## Computed lattice parameter a, minimum direct gap and density of crystals of space group P-6m2 that contain selenium

The table lists the lattice parameter a, minimum direct gap and density of 8 crystals of space group P-6m2 that contain selenium. All values were calculated with rev-vdW-DF2 in VASP.

| crystal | a (Å) | minimum direct gap (eV) | density (g/cm³) |
|---|---|---|---|
| ZnPbSe2 | 4.0569 | 0.22 | 5.743 |
| GaInSe2 | 3.9156 | 0.35 | 5.179 |
| MgSnSeS | 4.0535 | 0.50 | 3.380 |
| W3MoTe2Se6 | 3.3599 | 0.57 | 8.774 |
| CrMoSe4 | 3.2533 | 0.59 | 6.523 |
| MgGeTeSe | 4.7146 | 0.85 | 3.696 |
| W2SeS3 | 3.2021 | 1.07 | 8.071 |
| W3MoSe8 | 3.3024 | 1.24 | 8.599 |

A higher density tended to go with a smaller lattice parameter a in this table. Not every pair followed it. W3MoTe2Se6 had a higher density than CrMoSe4 (8.774 g/cm³ against 6.523 g/cm³), but a lattice parameter a of 3.3599 Å, which was larger than the 3.2533 Å of CrMoSe4. At the two ends of the range of lattice parameter a stood MgGeTeSe with 4.7146 Å and W2SeS3 with 3.2021 Å. Averaged over the 3 crystals that contain tungsten, the lattice parameter a was 3.2881 Å. For the remaining crystals the mean was 3.9988 Å.

These calculations did not show whether all of these crystals can be made, and some of them exist only on paper.